Calculated values of the mean nearest-neighbour distance and longitudinal speed of sound are reported for 11 crystals of space group I4/mmm. All calculations were performed with MACE 0.3.16 at the MACE-MPA-0 level.

```
crystal,mean nearest-neighbour distance (Å),longitudinal speed of sound (km/s)
PtBi2,3.00,2.0
SrMnIn2,3.09,3.1
Pb5Se4S,3.06,3.1
BaCaPd4As4,2.73,3.4
Ba3Zr2Te7,3.03,3.4
FeCoPt6,2.76,4.6
NiCu2Ru,2.57,5.3
Mg8Si2GeSn,2.79,5.8
TaMo2,2.75,6.1
Ta2MoSi6,2.63,7.0
ZrNb2CN2,2.23,7.0
```

The upper end of the mean nearest-neighbour distance range is occupied by SrMnIn2 (3.09 Å) and the lower end by ZrNb2CN2 (2.23 Å). A broad inverse correlation between mean nearest-neighbour distance and longitudinal speed of sound is observed, with a larger mean nearest-neighbour distance mostly going together with a lower longitudinal speed of sound. This tendency is not followed by Mg8Si2GeSn and BaCaPd4As4. Although the mean nearest-neighbour distance of Mg8Si2GeSn is larger (2.79 Å against 2.73 Å), its longitudinal speed of sound of 5.8 km/s is higher than the 3.4 km/s of BaCaPd4As4. A close match in mean nearest-neighbour distance between BaCaPd4As4 (2.73 Å) and TaMo2 (2.75 Å) is not reflected in the longitudinal speed of sound, which amounts to 3.4 km/s and 6.1 km/s, respectively.

Whether all of these crystals can be synthesised is not established by calculations of this kind, and some are known only in theory.